CP2K 2026.2 was used with LDA for all entries. The table holds Young's modulus and volume per atom. It covers 15 crystals of space group P-3m1.

| crystal | Young's modulus (GPa) | volume per atom (Å³) |
|---|---|---|
| Al2S3 | 63.9 | 17.83 |
| ZnNiSn2 | 110.3 | 18.10 |
| GeSeS | 54.8 | 20.11 |
| Ga2SeS | 52.4 | 22.20 |
| Al2SeS | 50.2 | 22.36 |
| SnSeS | 58.5 | 23.02 |
| Sn6SeS5 | 92.4 | 23.47 |
| Sb2S3 | 51.4 | 23.52 |
| Al2Cd2Se5 | 50.7 | 23.61 |
| Pb6SeS5 | 91.0 | 24.89 |
| Al2Ge2Te5 | 52.0 | 25.99 |
| ZnPb2Te2S | 56.5 | 26.09 |
| In2SeS | 41.7 | 26.75 |
| CdPb2Te2S | 64.3 | 27.58 |
| BiSe | 65.8 | 28.28 |

There is no clear trend between the Young's modulus and the volume per atom. High and low values are mixed. One element moves down its group in Al2SeS 50.2 GPa, Ga2SeS 52.4 GPa, In2SeS 41.7 GPa. The Young's modulus rises at some steps and falls at others. Split the table into two groups. The 3 crystals that contain tin have a mean Young's modulus of 87.1 GPa. The rest average 57.9 GPa.